For 15 point defects in crystals that contain potassium, the outward shift of the neighbours and maximum shift of a host atom were determined by calculation. The method was PBE and the code was Quantum ESPRESSO.

```
crystal     crystal structure                                      defect  mean outward shift of neighbours (Å)  max. shift of a host atom (Å)
KS                      P-62m   S vacancy (site 1 of 2), cell of 35 atoms                                  −0.9                          0.894
KNb2CuO6                  R32   O vacancy (3-fold site), cell of 39 atoms                                  −0.2                          0.832
K3Nb3B2O12              P-62m                 B vacancy, cell of 39 atoms                                   0.2                          0.434
KLaTi2O6                 Amm2                Ti vacancy, cell of 29 atoms                                   0.1                          0.386
KNbO3                    Amm2   O vacancy (6-fold site), cell of 29 atoms                                   0.3                          0.372
K4HgP2                   R-3m                 P vacancy, cell of 27 atoms                                  −0.3                          0.342
KAuF4                  I4/mcm                 F vacancy, cell of 23 atoms                                   0.1                          0.292
KAgMo2C2                P-6m2                Mo vacancy, cell of 23 atoms                                   0.2                          0.197
KTaO3        cubic perovskite                Ta vacancy, cell of 34 atoms                                   0.1                          0.189
KIr4O8                   I4/m   O vacancy (site 2 of 2), cell of 25 atoms                                  −0.1                          0.184
KPb2              cubic Laves                 K vacancy, cell of 23 atoms                                   0.0                          0.169
K2TaNbO6               P4/mmm                 K vacancy, cell of 29 atoms                                   0.0                          0.102
K2MgZnF6                Fm-3m                 K vacancy, cell of 29 atoms                                   0.1                          0.097
CsK3Cl4                 Pm-3m  Cl vacancy (next to 6 K), cell of 31 atoms                                   0.1                          0.084
RbKIBr                 P4/mmm          Rb-on-K antisite, cell of 32 atoms                                   0.1                          0.066
```

Comparison of the outward shift of the neighbours with the maximum shift of a host atom reveals no consistent trend across these crystals. The S vacancy in KS shows the largest maximum shift of a host atom of the set (0.894 Å). At the other end lies the Rb-on-K antisite in RbKIBr, with 0.066 Å.